**Calculated electron affinity, band gap and ionisation energy of films that contain oxygen**

In the table I have put together the electron affinity, band gap and ionisation energy of 10 films that contain oxygen. I calculated every value myself in the unnamed code at the HSEsol level. Before these calculations, I had relaxed the crystal structures with PBE.

```
crystal	crystal structure	film	electron affinity (eV)	band gap (eV)	ionisation energy (eV)
AgReO4(001)	I4_1/a	5.8 Å	4.76	3.94	8.699
TiO2(110)	C2/m	10.7 Å	4.15	4.26	8.414
TaVO5(100)	Pmn2_1	7.5 Å	4.60	3.42	8.018
TiWO5(100)	Pmn2_1	9.5 Å	5.26	2.39	7.648
HfTiO4(001)	P2/c	10.3 Å	3.36	3.76	7.114
AlInO3(11-20)	R3m	9.8 Å	4.02	2.71	6.730
KLaHf2O6(100)	Imm2	5.9 Å	1.54	4.77	6.308
MgZn2CdO4(110)	Amm2	7.7 Å	4.29	1.95	6.234
CoAgO2(11-20)	P6_3/mmc	4.3 Å	4.31	1.40	5.715
AlInCu2O4(11-20)	P-3m1	7.8 Å	3.86	1.48	5.342
```

As far as I can see, the band gap tends to be larger where the ionisation energy is higher, with some exceptions. For TaVO5(100) and KLaHf2O6(100), the relation is reversed. The ionisation energy of TaVO5(100) is higher (8.018 eV against 6.308 eV), but its band gap is smaller (3.42 eV against 4.77 eV).